## The band gaps of crystals of space group P4/mmm

For 13 crystals of space group P4/mmm, the following table gives the band gaps as calculated with PBE0 in VASP. The crystal structures had been relaxed beforehand with r2SCAN. The mean atomic mass is fixed by the formula, so it is not a calculated result like the rest.

```
crystal,mean atomic mass (u),band gap (eV)
Ba2HfTiO6,59.7,4.6
BaSrHf2O6,67.8,6.0
Ba2ScNbO6,50.9,2.4
SrCaTi2O6,31.9,4.0
HfTiPb2O6,73.7,3.6
Sr2ScNbO6,40.9,2.7
BaCaHf2O6,63.0,6.0
ScNbPb2O6,64.8,3.1
BaHf2SnO6,70.9,5.0
Cs2CaV4O12,36.9,4.7
BaSrTi2O6,41.7,3.9
TiSnPb2O6,67.7,3.8
Ca6SiSnO2,41.9,1.0
```

For these crystals, the band gap and the mean atomic mass appear to vary independently of each other. On average, the band gap is 5.0 eV for the 5 crystals that contain hafnium and 3.2 eV for the rest. A calculation of this kind cannot tell us whether a crystal can be made, and some of the crystals listed here exist only on paper.